On the density and mean nearest-neighbour distance of crystals of space group I-4m2

The table below lists the density and mean nearest-neighbour distance of 8 crystals of space group I-4m2, as they were calculated with PBEsol in the unnamed plane-wave code. The mean atomic mass was derived from the formula of each crystal rather than from the calculations.

\begin{tabular}{lrrr}
\hline
crystal & mean atomic mass (u) & density (g/cm³) & mean nearest-neighbour distance (Å) \\
\hline
Li2FeCoO4 & 24 & 5.002 & 1.913 \\
Hf2WSiO8 & 58 & 8.236 & 1.817 \\
Zr2HfTiN4 & 58 & 8.650 & 2.204 \\
TiGe & 60 & 6.046 & 2.537 \\
AlGaSbP & 62 & 4.265 & 2.464 \\
RuMoN & 70 & 10.122 & 2.042 \\
La3Ta2N3O4 & 74 & 8.816 & 2.161 \\
PdPtSi & 110 & 12.040 & 2.453 \\
\hline
\end{tabular}

In most cases, a crystal with a higher mean atomic mass than another also had a higher density. An exception was found in AlGaSbP and Hf2WSiO8. Although the mean atomic mass was higher for AlGaSbP (62 u) than for Hf2WSiO8 (58 u), the density of AlGaSbP was lower: 4.265 g/cm³ against 8.236 g/cm³. Although the atoms of AlGaSbP were heavier on average than those of Hf2WSiO8, AlGaSbP had the lower density. This was because each atom occupied more space, 24.279 Å³ compared with 11.709 Å³, and density is mean atomic mass over volume per atom. The highest density in the table was that of PdPtSi, 12.040 g/cm³, and the lowest was that of AlGaSbP, 4.265 g/cm³.